The mean nearest-neighbour distance and minimum direct gap of crystals that contain iodine

The table covers 16 crystals that contain iodine. Its columns give the mean nearest-neighbour distance and minimum direct gap, as calculated with r2SCAN+D3(BJ) in GPAW. The column for mean atomic mass is taken from the formula of each crystal. It is not a calculated result.

| crystal | structure | mean atomic mass (u) | mean nearest-neighbour distance (Å) | minimum direct gap (eV) |
|---|---|---|---|---|
| SbAsI3Cl3 | P3 | 85 | 2.506 | 3.0 |
| ZnI2 | P4_2/nmc | 106 | 2.622 | 2.9 |
| PbI2 | P6_3mc | 154 | 3.241 | 2.6 |
| PbI2 | P3m1 | 154 | 3.241 | 2.6 |
| CuI | P-3m1 | 95 | 2.593 | 2.1 |
| BiSeI | Pnma | 138 | 2.891 | 1.9 |
| SbSeI | Pnma | 109 | 2.789 | 1.7 |
| HgI2 | P4_2/nmc | 151 | 2.836 | 1.6 |
| SeI | Aea2 | 103 | 2.446 | 1.5 |
| BiTeI | P3m1 | 154 | 3.117 | 1.5 |
| ZrTiI8 | C2 | 115 | 2.719 | 1.3 |
| SnI4 | P-43m | 125 | 2.685 | 1.3 |
| GeI4 | P-43m | 116 | 2.520 | 1.3 |
| TeI | Aea2 | 127 | 2.878 | 1.3 |
| LiAuI4 | P2_1/c | 119 | 2.725 | 0.8 |
| Cd2AsI | R3m | 107 | 2.662 | 0.2 |

The smallest minimum direct gap is found for Cd2AsI, with 0.2 eV. The largest is found for SbAsI3Cl3, with 3.0 eV. In this table, the mean nearest-neighbour distance and the minimum direct gap show no clear relation. SbAsI3Cl3 and GeI4 have nearly the same mean nearest-neighbour distance, 2.506 Å and 2.520 Å. Their minimum direct gap differs clearly, at 3.0 eV and 1.3 eV.